Calculated effective electron mass, effective hole mass and mean nearest-neighbour distance of crystals of three elements

The table below lists the effective electron mass, effective hole mass and mean nearest-neighbour distance of 9 crystals of three elements, all calculated with r2SCAN+SOC in the unnamed code.

```
crystal          electron mass (mₑ)  hole mass (mₑ)  mean nearest-neighbour distance (Å)
TlAgTe (Pnma)                  0.26           0.562                               2.9910
ZnHg2Te3 (C2)                  0.24           0.510                               2.6799
RbBiO2 (R-3m)                  0.35           1.750                               2.5589
KBiO2 (R-3m)                   0.37           2.435                               2.5218
ZnBeTe2 (I-42d)                0.35           0.248                               2.5053
SrWS4 (I4_1/a)                 0.94           1.482                               2.3453
Si5GeC6 (P3m1)                 0.45           0.589                               1.8921
WSnO5 (Pmc2_1)                 1.25           4.707                               1.8440
YB3O6 (Ibam)                   0.98           2.279                               1.4745
```

In most cases, a crystal whose effective electron mass is larger has a smaller mean nearest-neighbour distance. Compared with ZnHg2Te3, TlAgTe has the larger effective electron mass (0.26 mₑ against 0.24 mₑ), yet its mean nearest-neighbour distance of 2.9910 Å is larger than the 2.6799 Å of ZnHg2Te3. Of the crystals in the table, WSnO5 has the largest effective electron mass, at 1.25 mₑ, and ZnHg2Te3 has the smallest, at 0.24 mₑ. Averaged over the 3 crystals that contain tellurium, the effective electron mass is 0.28 mₑ, compared with 0.72 mₑ for the remaining crystals.